Table of band gap, density and shortest interatomic distance for crystals that contain selenium

r2SCAN calculations in the unnamed plane-wave code give the band gap, density and shortest interatomic distance of the 9 crystals that contain selenium listed here.

| crystal | structure | band gap (eV) | density (g/cm³) | shortest distance (Å) |
|---|---|---|---|---|
| WSe2 | Fm-3m | 0.00 | 9.2 | 2.71 |
| WSe2 | rutile | 0.00 | 8.8 | 2.50 |
| YSe | rock salt | 0.00 | 5.8 | 2.88 |
| SnSe2 | rutile | 0.00 | 5.5 | 2.66 |
| ScAgSe2 | P-3m1 | 0.98 | 5.9 | 2.72 |
| Tl3VSe4 | I-43m | 1.82 | 6.8 | 2.28 |
| ZnSe | zinc blende | 1.87 | 5.3 | 2.45 |
| SiSe2 | Ibam | 2.31 | 3.4 | 2.28 |
| BeSe | zinc blende | 3.12 | 4.2 | 2.23 |

The shortest interatomic distance is largest for YSe and smallest for BeSe, at 2.88 Å and 2.23 Å. A larger shortest interatomic distance tends to go with a smaller band gap. Exceptions exist. For ScAgSe2, the shortest interatomic distance is 2.72 Å and the band gap 0.98 eV, for WSe2 (rutile) they are 2.50 Å and 0.00 eV, so the shortest interatomic distance of ScAgSe2 is larger while its band gap is larger.